Basal-plane Drude plasma energy and product of resistivity and mean free path of crystals that contain carbon

Table 1 gives calculated values of basal-plane Drude plasma energy and product of resistivity and mean free path for 11 crystals that contain carbon. The calculations used PBEsol and were run in GPAW. Mean atomic masses are fixed by the composition. They do not depend on the calculations.

\begin{tabular}{lrrrr}
\hline
crystal & structure & basal-plane Drude plasma energy (eV) & mean atomic mass (u) & resistivity × mean free path (×10⁻¹⁶ Ω m²) \\
\hline
ScC2 & P6/mmm & 7.0 & 23.0 & 6.9 \\
Nb2VC3 & P-3m1 & 5.6 & 45.5 & 8.7 \\
HfTaC2 & P4/mmm & 6.4 & 95.9 & 9.7 \\
Hf2CN & R-3m & 6.9 & 95.7 & 10.2 \\
Ta2C & R-3m & 4.3 & 124.6 & 11.1 \\
VMoC & I-4m2 & 4.2 & 53.0 & 11.6 \\
Ti2C & R-3m & 4.0 & 35.9 & 12.4 \\
ZrHfAsC & P4/mmm & 5.5 & 89.2 & 12.4 \\
V2GaC & R3m & 4.6 & 45.9 & 12.8 \\
HfNbWC3 & P3m1 & 4.6 & 81.9 & 13.0 \\
Sc2C & P-3m1 & 3.1 & 34.0 & 15.3 \\
\hline
\end{tabular}

At 15.3 ×10⁻¹⁶ Ω m², the product of resistivity and mean free path of Sc2C is the largest in the set. At 6.9 ×10⁻¹⁶ Ω m², that of ScC2 is the smallest. Crystals with a higher basal-plane Drude plasma energy tend to have a smaller product of resistivity and mean free path. A counterexample is found in ZrHfAsC and Ta2C. With 5.5 eV against 4.3 eV, ZrHfAsC has the higher basal-plane Drude plasma energy. With 12.4 ×10⁻¹⁶ Ω m² against 11.1 ×10⁻¹⁶ Ω m², its product of resistivity and mean free path is still larger than that of Ta2C. A further exception is V2GaC, which has a higher basal-plane Drude plasma energy than VMoC (4.6 eV against 4.2 eV). Its product of resistivity and mean free path, however, is larger, at 12.8 ×10⁻¹⁶ Ω m² against 11.6 ×10⁻¹⁶ Ω m².